## Calculated mean nearest-neighbour distance and Poisson's ratio of crystals of the CsCl type

Calculated values of mean nearest-neighbour distance and Poisson's ratio are given below for 11 crystals of the CsCl type. All were obtained with PBE using VASP.

| crystal | mean nearest-neighbour distance (Å) | Poisson's ratio |
|---|---|---|
| GaIr | 2.6485 | 0.411 |
| CuRu | 2.5608 | 0.366 |
| LiPd | 2.5901 | 0.324 |
| HfMn | 2.7412 | 0.317 |
| TiZn | 2.7248 | 0.315 |
| KCl | 3.3214 | 0.298 |
| ScAl | 2.9286 | 0.276 |
| CaTl | 3.3813 | 0.269 |
| YZn | 3.1000 | 0.268 |
| BaSr | 4.2449 | 0.267 |
| LiMg | 2.9693 | 0.229 |

Where the mean nearest-neighbour distance is larger, the Poisson's ratio is, as a rule, lower. This tendency is not followed by CaTl and LiMg. Although CaTl has the larger mean nearest-neighbour distance (3.3813 Å against 2.9693 Å), its Poisson's ratio is higher (0.269 against 0.229). Of all entries, the mean nearest-neighbour distance is largest for BaSr (4.2449 Å) and smallest for CuRu (2.5608 Å).